Table of density of states near the Fermi level and work function: films that contain tantalum

Listed below are 18 films that contain tantalum together with their density of states near the Fermi level and work function. The values come from LDA calculations performed in VASP. All calculations start from structures relaxed with PBE.

```json
[
  {"crystal": "HfTaSi(110)", "crystal structure": "Fmmm", "film": "6.7 Å", "DOS within 0.2 eV of the Fermi level (states/eV per atom)": 1.02, "work function (eV)": 3.94},
  {"crystal": "TaMn(100)", "crystal structure": "Cmmm", "film": "11.1 Å", "DOS within 0.2 eV of the Fermi level (states/eV per atom)": 0.90, "work function (eV)": 3.97},
  {"crystal": "TaNb2N3(10-10)", "crystal structure": "–", "film": "8 Å, Ta at the surface", "DOS within 0.2 eV of the Fermi level (states/eV per atom)": 0.49, "work function (eV)": 4.20},
  {"crystal": "Ta3Nb2N5(11-20)", "crystal structure": "–", "film": "7 Å, Nb at the surface", "DOS within 0.2 eV of the Fermi level (states/eV per atom)": 0.54, "work function (eV)": 4.28},
  {"crystal": "TiTa2C3(001)", "crystal structure": "Immm", "film": "18.8 Å", "DOS within 0.2 eV of the Fermi level (states/eV per atom)": 0.35, "work function (eV)": 4.37},
  {"crystal": "Ta3B2(100)", "crystal structure": "P4/mbm", "film": "12.4 Å", "DOS within 0.2 eV of the Fermi level (states/eV per atom)": 0.51, "work function (eV)": 4.41},
  {"crystal": "TaNbCN(010)", "crystal structure": "Cm", "film": "9.0 Å", "DOS within 0.2 eV of the Fermi level (states/eV per atom)": 0.58, "work function (eV)": 4.42},
  {"crystal": "Ta2Co(101)", "crystal structure": "I4/mcm", "film": "9.7 Å", "DOS within 0.2 eV of the Fermi level (states/eV per atom)": 1.11, "work function (eV)": 4.54},
  {"crystal": "TaMoN2(10-10)", "crystal structure": "P-3m1", "film": "10.0 Å", "DOS within 0.2 eV of the Fermi level (states/eV per atom)": 0.42, "work function (eV)": 4.55},
  {"crystal": "Ta2W3N5(11-20)", "crystal structure": "–", "film": "7 Å, Ta at the surface", "DOS within 0.2 eV of the Fermi level (states/eV per atom)": 0.49, "work function (eV)": 4.67},
  {"crystal": "Ta2NbGe6(001)", "crystal structure": "C222", "film": "13.6 Å", "DOS within 0.2 eV of the Fermi level (states/eV per atom)": 0.65, "work function (eV)": 4.67},
  {"crystal": "TaN(10-10)", "crystal structure": "NiAs type", "film": "5.1 Å", "DOS within 0.2 eV of the Fermi level (states/eV per atom)": 0.56, "work function (eV)": 4.75},
  {"crystal": "Ta2AlCu(110)", "crystal structure": "Pmmm", "film": "9.3 Å", "DOS within 0.2 eV of the Fermi level (states/eV per atom)": 0.83, "work function (eV)": 4.84},
  {"crystal": "TaSiAs(100)", "crystal structure": "P4/nmm", "film": "8.8 Å", "DOS within 0.2 eV of the Fermi level (states/eV per atom)": 0.51, "work function (eV)": 4.85},
  {"crystal": "Ta4InTe4Se4(001)", "crystal structure": "F-43m", "film": "16.8 Å", "DOS within 0.2 eV of the Fermi level (states/eV per atom)": 0.47, "work function (eV)": 4.90},
  {"crystal": "TaPd3(100)", "crystal structure": "I4/mmm", "film": "5.9 Å", "DOS within 0.2 eV of the Fermi level (states/eV per atom)": 0.80, "work function (eV)": 4.94},
  {"crystal": "TiTaRe2(110)", "crystal structure": "Heusler", "film": "8.9 Å", "DOS within 0.2 eV of the Fermi level (states/eV per atom)": 0.87, "work function (eV)": 4.97},
  {"crystal": "TaCo3(0001)", "crystal structure": "R-3m", "film": "4.2 Å", "DOS within 0.2 eV of the Fermi level (states/eV per atom)": 1.99, "work function (eV)": 5.05}
]
```

The density of states near the Fermi level and the work function appear to be unrelated for the crystals considered here. The largest work function in the table belongs to TaCo3(0001) (5.05 eV), and the smallest to HfTaSi(110) (3.94 eV).